## Computed Fermi velocity and volume per atom of crystals of two elements

The table lists Fermi velocity and volume per atom for 15 crystals of two elements. All values were calculated with r2SCAN in VASP 6.6.1.

<table>
<tr><th>crystal</th><th>structure</th><th>mean Fermi velocity (×10⁵ m/s)</th><th>volume per atom (Å³)</th></tr>
<tr><td>TbTe</td><td>rock salt</td><td>0.82</td><td>30.5</td></tr>
<tr><td>PdO</td><td>wurtzite</td><td>3.07</td><td>12.3</td></tr>
<tr><td>FeCo</td><td>WC type</td><td>3.15</td><td>11.5</td></tr>
<tr><td>CeZr3</td><td>Cu3Au type</td><td>3.40</td><td>24.4</td></tr>
<tr><td>PdIr</td><td>R-3m</td><td>4.12</td><td>14.6</td></tr>
<tr><td>Zr2Au</td><td>I4/mmm</td><td>4.50</td><td>21.1</td></tr>
<tr><td>NbPt</td><td>CsCl type</td><td>4.56</td><td>16.9</td></tr>
<tr><td>LiRh</td><td>WC type</td><td>4.57</td><td>13.1</td></tr>
<tr><td>AlRu</td><td>R-3m</td><td>4.76</td><td>13.9</td></tr>
<tr><td>TaC</td><td>NiAs type</td><td>5.24</td><td>11.7</td></tr>
<tr><td>TaP</td><td>rock salt</td><td>7.67</td><td>16.1</td></tr>
<tr><td>InS</td><td>rock salt</td><td>7.92</td><td>22.4</td></tr>
<tr><td>AlSb</td><td>NiAs type</td><td>8.52</td><td>23.4</td></tr>
<tr><td>Ag2Sn</td><td>antifluorite</td><td>11.54</td><td>22.6</td></tr>
<tr><td>GaSb</td><td>I-4m2</td><td>12.83</td><td>23.4</td></tr>
</table>

Across these crystals, knowing the Fermi velocity says little about the volume per atom.